The table below holds the Young's modulus and minimum optical phonon frequency of 13 crystals that contain silicon, obtained from MACE-MPA-0 calculations performed in MACE. The column of mean atomic mass is derived from the formula alone.

```
crystal,Young's modulus (GPa),min. optical phonon at Γ (cm⁻¹),mean atomic mass (u)
Ir7SiGe (P3m1),162,59.25,161
PdRu3Si4 (Amm2),193,69.02,65
NiPdSi2 (P2_1),112,86.87,55
Zr4Ni4Si3Ge (Pm),207,88.44,63
HfTaSi4 (P2/c),274,89.36,79
AgSiBO4 (I-4),128,95.17,30
ScAlSi2O7 (C2),193,104.52,22
SiGeSn2O8 (Cmmm),294,127.42,39
Si3N2O3 (Cmc2_1),266,140.70,20
VSiO4 (I4_1md),329,170.22,24
TiVSi4 (F222),260,187.83,35
SiSnC2 (P-4m2),214,199.17,43
Si4SnC5 (I-4),325,203.14,29
```

In most cases, the minimum optical phonon frequency is higher where the Young's modulus is higher. SiGeSn2O8 departs from this trend: its Young's modulus of 294 GPa exceeds the 214 GPa of SiSnC2, yet its minimum optical phonon frequency of 127.42 cm⁻¹ is lower than the 199.17 cm⁻¹ of SiSnC2.

PdRu3Si4 and AgSiBO4 break the trend as well: the Young's modulus of PdRu3Si4 is higher (193 GPa against 128 GPa), while its minimum optical phonon frequency is lower (69.02 cm⁻¹ against 95.17 cm⁻¹). With 203.14 cm⁻¹, Si4SnC5 shows the highest minimum optical phonon frequency. Ir7SiGe shows the lowest, with 59.25 cm⁻¹.